### Crystals that contain indium: shear modulus and elastic constant C44

The table lists the shear modulus and elastic constant C44 of 8 crystals that contain indium, all calculated with PBE+D3 in SIESTA.

```
crystal     structure  shear modulus (GPa)  C44 (GPa)
AlInAs2         P-4m2                32.25         42
GaInSe2           R3m                15.99         10
In4SbAs3        P-43m                22.80         30
AlIn2N3         I-4m2                62.41         87
LiInTe2         I-42d                13.25         19
InSb      zinc blende                19.55         26
InN          wurtzite                48.23         43
InAs      zinc blende                24.83         33
```

At 62.41 GPa, the shear modulus of AlIn2N3 is the highest in the table. At the other end stands LiInTe2, whose shear modulus of 13.25 GPa is the lowest. The shear modulus and the elastic constant C44 largely go together: a higher shear modulus usually comes with a higher elastic constant C44. Not every pair fits, however. Compared with LiInTe2, GaInSe2 has the higher shear modulus, 15.99 GPa against 13.25 GPa, and still its elastic constant C44 of 10 GPa is lower than the 19 GPa of LiInTe2.